We calculate the densities of states near the Fermi level of 14 crystals that contain oxygen with LDA, using Elk, and collect the results in the table below. The crystal structures stem from an earlier relaxation with PBE. Unlike the other columns, the mean atomic mass results from the formula alone.

```
crystal           structure  mean atomic mass (u)  DOS within 0.2 eV of the Fermi level (states/eV per atom)
NbPbO3     cubic perovskite                    70                                                      0.397
AlInO3     cubic perovskite                    38                                                      0.296
Zr2NbO6               P-3m1                    41                                                      0.667
Ti4AlInO2             P-6m2                    46                                                      0.665
BaMoO3     cubic perovskite                    56                                                      0.392
HfTaO4                 R-3m                    71                                                      0.864
HfTaO4                 Cmmm                    71                                                      0.447
InAuO                P4/mmm                   109                                                      0.334
CaCuO2               P4/mmm                    34                                                      0.186
BaIrO3     cubic perovskite                    76                                                      0.941
In2O                  Pn-3m                    82                                                      0.576
CuO                P4_2/mmc                    40                                                      0.564
YPbPO                P4/mmm                    86                                                      0.202
PbSbO3     cubic perovskite                    75                                                      0.152
```

Among the crystals, BaIrO3 reaches the highest density of states near the Fermi level with 0.941 states/eV per atom, while PbSbO3 shows the lowest density of states near the Fermi level with 0.152 states/eV per atom. Comparing the density of states near the Fermi level with the mean atomic mass, we see no consistent pattern. Grouping the 3 crystals that contain lead gives a mean density of states near the Fermi level of 0.250 states/eV per atom. Outside this group the mean is 0.539 states/eV per atom.